Crystals of space group P-6m2: computed densities of states near the Fermi level

Using ABINIT at the PBEsol level, we obtain the densities of states near the Fermi level of 12 crystals of space group P-6m2, listed in the table. A relaxation with PBE precedes these calculations and fixes the structures. The mean atomic mass does not come from the calculations. It follows from the formula.

| crystal | DOS within 0.2 eV of the Fermi level (states/eV per atom) | mean atomic mass (u) |
|---|---|---|
| MgPb3 | 0.49 | 161.5 |
| YRu3SiSn | 0.97 | 89.8 |
| NbCo6Mo | 0.99 | 67.8 |
| Zr4AlInC2 | 0.31 | 66.3 |
| VWC2 | 0.52 | 64.7 |
| TaVC2 | 0.57 | 64.0 |
| Zr4AlGeC2 | 0.37 | 61.1 |
| Zr4AlGaC2 | 0.34 | 60.7 |
| TiMoN2 | 0.34 | 43.0 |
| NbVC2 | 0.59 | 42.0 |
| CoBC | 1.04 | 27.3 |
| MgSi3 | 0.40 | 27.1 |

- The density of states near the Fermi level spans from 0.31 states/eV per atom for Zr4AlInC2 to 1.04 states/eV per atom for CoBC.
- In this table the mean atomic mass and the density of states near the Fermi level show no clear relation.
- For the 3 crystals that contain zirconium, the mean density of states near the Fermi level is 0.34 states/eV per atom, compared with 0.66 states/eV per atom for the rest.